### Effective electron mass and minimum direct gap of crystals that contain gold from calculation

The table lists the effective electron mass and minimum direct gap of 7 crystals that contain gold, calculated with HLE17 in VASP. The geometries were taken from an earlier relaxation with r2SCAN. The column with the mean atomic mass follows from the formula alone.

```
crystal     structure  electron mass (mₑ)  mean atomic mass (u)  minimum direct gap (eV)
AuCSN             R3m                 0.7                 63.76                     2.87
Al4AgAu3O8       Imm2                 0.5                 58.42                     1.31
AgAu3Bi4O8       Imm2                 0.5                103.92                     2.50
In4AgAu3O8       Imm2                 0.4                 80.38                     0.63
Ga2CuAuS4         I-4                 0.2                 66.03                     1.25
In2CuAuS4         I-4                 0.1                 77.30                     0.59
GaInAu2S4         I-4                 0.1                 88.34                     0.55
```

As a tendency, the minimum direct gap is larger for the crystals with a larger effective electron mass. The tendency fails for In4AgAu3O8 and Ga2CuAuS4. Although In4AgAu3O8 has the larger effective electron mass, 0.4 mₑ against 0.2 mₑ, its minimum direct gap of 0.63 eV is smaller than the 1.25 eV of Ga2CuAuS4.

The 3 crystals that contain indium have a mean minimum direct gap of 0.59 eV. For the others, the mean is 1.98 eV. Among these crystals, the minimum direct gap is largest for AuCSN, at 2.87 eV, and smallest for GaInAu2S4, at 0.55 eV. Calculations of this kind cannot tell whether each of these crystals can be prepared, and some of them exist only on paper.